For 15 crystals that contain selenium, the shear modulus, elastic constant C33, maximum zone-centre phonon frequency without LO shift and elastic constant C12 were calculated with SevenNet-0+D3(BJ) using SevenNet, and the results are collected in the following table.

```json
[
  {"crystal": "Hg4TeSe3", "structure": "P3m1", "shear modulus (GPa)": 3.73, "C33 (GPa)": 62.73, "max. phonon at Γ, no LO shift (cm⁻¹)": 166.97, "C12 (GPa)": 44.24},
  {"crystal": "GaInTeSe", "structure": "R3m", "shear modulus (GPa)": 8.56, "C33 (GPa)": 46.47, "max. phonon at Γ, no LO shift (cm⁻¹)": 235.93, "C12 (GPa)": 20.40},
  {"crystal": "ScSb3Te3Se3", "structure": "R3m", "shear modulus (GPa)": 11.24, "C33 (GPa)": 62.59, "max. phonon at Γ, no LO shift (cm⁻¹)": 222.25, "C12 (GPa)": 31.25},
  {"crystal": "Ga4Te2SeS", "structure": "P3m1", "shear modulus (GPa)": 11.27, "C33 (GPa)": 31.66, "max. phonon at Γ, no LO shift (cm⁻¹)": 276.47, "C12 (GPa)": 25.57},
  {"crystal": "Ga4TeSeS2", "structure": "R3m", "shear modulus (GPa)": 11.66, "C33 (GPa)": 27.06, "max. phonon at Γ, no LO shift (cm⁻¹)": 294.44, "C12 (GPa)": 18.16},
  {"crystal": "Ga2TeSe", "structure": "P-6m2", "shear modulus (GPa)": 11.92, "C33 (GPa)": 33.72, "max. phonon at Γ, no LO shift (cm⁻¹)": 280.04, "C12 (GPa)": 27.38},
  {"crystal": "BiSbTeSe2", "structure": "R-3m", "shear modulus (GPa)": 13.81, "C33 (GPa)": 52.57, "max. phonon at Γ, no LO shift (cm⁻¹)": 174.36, "C12 (GPa)": 34.41},
  {"crystal": "Sb2Se3", "structure": "R-3m", "shear modulus (GPa)": 13.87, "C33 (GPa)": 67.41, "max. phonon at Γ, no LO shift (cm⁻¹)": 187.95, "C12 (GPa)": 31.40},
  {"crystal": "In2SeS", "structure": "P-3m1", "shear modulus (GPa)": 14.03, "C33 (GPa)": 49.11, "max. phonon at Γ, no LO shift (cm⁻¹)": 279.85, "C12 (GPa)": 35.47},
  {"crystal": "GaIn3Se3S", "structure": "P3m1", "shear modulus (GPa)": 14.22, "C33 (GPa)": 47.55, "max. phonon at Γ, no LO shift (cm⁻¹)": 272.15, "C12 (GPa)": 32.54},
  {"crystal": "Ga7InSe7S", "structure": "P3m1", "shear modulus (GPa)": 16.19, "C33 (GPa)": 45.40, "max. phonon at Γ, no LO shift (cm⁻¹)": 296.66, "C12 (GPa)": 28.61},
  {"crystal": "ZrSe2", "structure": "CdI2 type", "shear modulus (GPa)": 18.14, "C33 (GPa)": 39.50, "max. phonon at Γ, no LO shift (cm⁻¹)": 245.61, "C12 (GPa)": 29.69},
  {"crystal": "WMoTe2Se2", "structure": "P-6m2", "shear modulus (GPa)": 18.55, "C33 (GPa)": 79.26, "max. phonon at Γ, no LO shift (cm⁻¹)": 339.11, "C12 (GPa)": 78.41},
  {"crystal": "ZnAlAsSe", "structure": "R3m", "shear modulus (GPa)": 25.71, "C33 (GPa)": 116.51, "max. phonon at Γ, no LO shift (cm⁻¹)": 303.50, "C12 (GPa)": 49.77},
  {"crystal": "Th2SeN2", "structure": "I4/mmm", "shear modulus (GPa)": 26.67, "C33 (GPa)": 130.71, "max. phonon at Γ, no LO shift (cm⁻¹)": 559.42, "C12 (GPa)": 58.71}
]
```

In most cases, a crystal with a higher maximum zone-centre phonon frequency without LO shift also has a higher shear modulus. For Ga4TeSeS2 and ZrSe2 the tendency does not hold. With 294.44 cm⁻¹, the maximum zone-centre phonon frequency without LO shift of Ga4TeSeS2 is higher than the 245.61 cm⁻¹ of ZrSe2, yet its shear modulus, 11.66 GPa, is lower than 18.14 GPa. Taken on their own, the 8 crystals that contain tellurium give a mean shear modulus of 11.34 GPa, against 18.40 GPa for the rest.